# Debye temperature, Poisson's ratio and formation energy of crystals that contain arsenic

Using UPET 0.3.1 and PET-OMat-S, the Debye temperature, Poisson's ratio and formation energy were calculated for 6 crystals that contain arsenic, as listed in the table below.

```json
[
  {"crystal": "SbAs3", "structure": "Pm", "elastic Debye temperature (K)": 246.5, "Poisson's ratio": 0.226, "formation energy (eV/atom)": 0.018},
  {"crystal": "Cd2Sn2AsP3", "structure": "C2", "elastic Debye temperature (K)": 266.4, "Poisson's ratio": 0.271, "formation energy (eV/atom)": -0.112},
  {"crystal": "In12Bi2SbAs3P6", "structure": "P1", "elastic Debye temperature (K)": 221.1, "Poisson's ratio": 0.283, "formation energy (eV/atom)": -0.133},
  {"crystal": "Ga4AsP3", "structure": "Cm", "elastic Debye temperature (K)": 387.8, "Poisson's ratio": 0.235, "formation energy (eV/atom)": -0.386},
  {"crystal": "Al4Cu2AsPSe4", "structure": "C222", "elastic Debye temperature (K)": 333.8, "Poisson's ratio": 0.291, "formation energy (eV/atom)": -0.593},
  {"crystal": "Nb3AsP2", "structure": "Fdd2", "elastic Debye temperature (K)": 489.6, "Poisson's ratio": 0.265, "formation energy (eV/atom)": -0.865}
]
```

- Looking at the formation energy, Nb3AsP2 is at the low end of the table with -0.865 eV/atom and SbAs3 at the high end with 0.018 eV/atom.
- The Debye temperature mostly falls as the formation energy rises.
- SbAs3 does not fit this tendency. Its formation energy is higher than that of In12Bi2SbAs3P6 (0.018 eV/atom against -0.133 eV/atom), yet its Debye temperature is higher (246.5 K against 221.1 K).